For 7 crystals that contain yttrium, we calculated the density and mean nearest-neighbour distance with PET-OMAD-S+D3(BJ) in UPET 0.3.1, and the results are gathered in the table below. We should keep in mind that the mean atomic mass comes from the formula alone, not from the calculations.

| crystal | structure | density (g/cm³) | mean nearest-neighbour distance (Å) | mean atomic mass (u) |
|---|---|---|---|---|
| Cs2NaYBr6 | Fm-3m | 4.26 | 2.9655 | 86 |
| YHSe | P-6m2 | 6.08 | 2.4016 | 56 |
| YSc2InN4 | R-3m | 6.07 | 2.2630 | 44 |
| Y2ScGaN4 | Cm | 5.93 | 2.1652 | 44 |
| Y3Ge6N11 | P4bm | 5.59 | 1.8998 | 43 |
| YSc2GaN4 | R3m | 5.65 | 2.2154 | 38 |
| Y2Sc4GaN7 | I4mm | 5.33 | 2.1719 | 38 |

For the mean nearest-neighbour distance, the two extremes are Cs2NaYBr6, at 2.9655 Å, and Y3Ge6N11, at 1.8998 Å. There is a general tendency for the mean nearest-neighbour distance to be larger in crystals whose mean atomic mass is higher. Not every pair follows this. Although Y2ScGaN4 has a higher mean atomic mass than YSc2GaN4 (44 u against 38 u), its mean nearest-neighbour distance is smaller (2.1652 Å against 2.2154 Å).